# Computed Debye temperature and longitudinal speed of sound for crystals that contain arsenic

The table lists the Debye temperature and longitudinal speed of sound of 10 crystals that contain arsenic, as calculated with MACE-MPA-0 in MACE.

```
crystal            elastic Debye temperature (K)  longitudinal speed of sound (km/s)
GaIn3BiAs3 (Amm2)                          170.3                               3.276
TaZn2SbAs4 (Pmm2)                          173.5                               3.688
Sb3As5Te6 (Pm)                             178.6                               3.040
AlIn2As3 (Pm)                              246.3                               4.323
Ga4BSb2As3 (R3m)                           279.2                               4.426
SrCo2AsP (P4/mmm)                          316.8                               4.807
Zn4AsPH2O10 (P1)                           375.4                               4.719
Ba2BiAsO6 (Fm-3m)                          383.1                               5.336
Ba2TaAsO6 (Fm-3m)                          398.1                               5.594
K2TaAsO6 (Fm-3m)                           650.2                               7.340
```

Crystals with a higher longitudinal speed of sound mostly have a higher Debye temperature as well. An exception is seen for GaIn3BiAs3 and Sb3As5Te6: GaIn3BiAs3 has the higher longitudinal speed of sound of the two (3.276 km/s against 3.040 km/s), yet its Debye temperature is lower (170.3 K against 178.6 K).